The table below lists effective hole mass and elastic constant C11 for 14 crystals of space group R3m, all calculated with PBE in VASP.

```
crystal    hole mass (mₑ)  C11 (GPa)
GeSiC2               0.38        440
TiSiC2               1.42        337
GaAlP2               0.26        155
AlBSbAs              0.20        154
Al4SbAsP2            0.27        126
Al4SbAs3             0.25        115
GaCuPCl              0.36        110
Al2SbAs              0.18        105
Mg4CdS5              0.64         87
GeTe                 0.20         87
Zn5Te3Se2            0.19         84
MgHgS2               0.29         83
CaMgTeSe             0.38         80
ZnPb3Se3S            0.58         39
```

Looking at the effective hole mass, TiSiC2 sits at the top with 1.42 mₑ, while Al2SbAs is at the bottom with 0.18 mₑ. Knowing the effective hole mass of a crystal here tells you little about its elastic constant C11.